# Crystals that contain oxygen: volume per atom, minimum optical phonon frequency, static permittivity and maximum zone-centre phonon frequency without LO shift

This table lists the volume per atom, minimum optical phonon frequency, static permittivity and maximum zone-centre phonon frequency without LO shift of 6 crystals that contain oxygen, as calculated with PBE+D3(BJ)-ATM in the unnamed plane-wave code.

```
crystal          volume per atom (Å³)  min. optical phonon at Γ (cm⁻¹)  static relative permittivity  max. phonon at Γ, no LO shift (cm⁻¹)
GeO2 (rutile)                     9.6                            146.1                            15                                 805.2
Y2O3 (P-3m1)                     13.5                            136.7                            20                                 495.0
ZrSnO3 (R3m)                     14.7                            135.4                            27                                 572.1
SiO2 (P3_121)                    12.7                            126.4                             5                                1120.9
La2O3 (P-3m1)                    16.3                            100.7                            28                                 433.9
KSrCO3F (P-6m2)                  16.3                             69.8                            11                                1405.6
```

Where the volume per atom is larger, the minimum optical phonon frequency tends to be lower. Not every pair follows this. For Y2O3, the volume per atom is larger than for SiO2 (13.5 Å³ against 12.7 Å³), but the minimum optical phonon frequency is higher (136.7 cm⁻¹ against 126.4 cm⁻¹).